Here 6 crystals that contain lithium are set side by side by their effective electron mass, density, mean nearest-neighbour distance and band gap. Every value was computed with r2SCAN using the unnamed plane-wave code.

```json
[
  {"crystal": "Li3Al2GaO6", "structure": "Cm", "electron mass (mₑ)": 0.408, "density (g/cm³)": 3.2, "mean nearest-neighbour distance (Å)": 1.7772, "band gap (eV)": 2.17},
  {"crystal": "Li2SiF6", "structure": "P321", "electron mass (mₑ)": 0.657, "density (g/cm³)": 3.0, "mean nearest-neighbour distance (Å)": 1.7509, "band gap (eV)": 9.58},
  {"crystal": "Na3LiC2O6", "structure": "P-6m2", "electron mass (mₑ)": 0.667, "density (g/cm³)": 2.3, "mean nearest-neighbour distance (Å)": 1.6696, "band gap (eV)": 3.86},
  {"crystal": "NaLiCO3", "structure": "P6_3/mmc", "electron mass (mₑ)": 0.728, "density (g/cm³)": 2.1, "mean nearest-neighbour distance (Å)": 1.6602, "band gap (eV)": 3.77},
  {"crystal": "NaLi3C2O6", "structure": "P-3m1", "electron mass (mₑ)": 0.805, "density (g/cm³)": 2.1, "mean nearest-neighbour distance (Å)": 1.6340, "band gap (eV)": 4.03},
  {"crystal": "Li2GeF6", "structure": "P321", "electron mass (mₑ)": 0.806, "density (g/cm³)": 3.6, "mean nearest-neighbour distance (Å)": 1.8367, "band gap (eV)": 7.55}
]
```

At one end of the range stands Li2GeF6, whose mean nearest-neighbour distance of 1.8367 Å is the largest here. At the other end is NaLi3C2O6, with 1.6340 Å. There is a general trend linking the two properties. Crystals whose mean nearest-neighbour distance is larger mostly have a density that is higher too.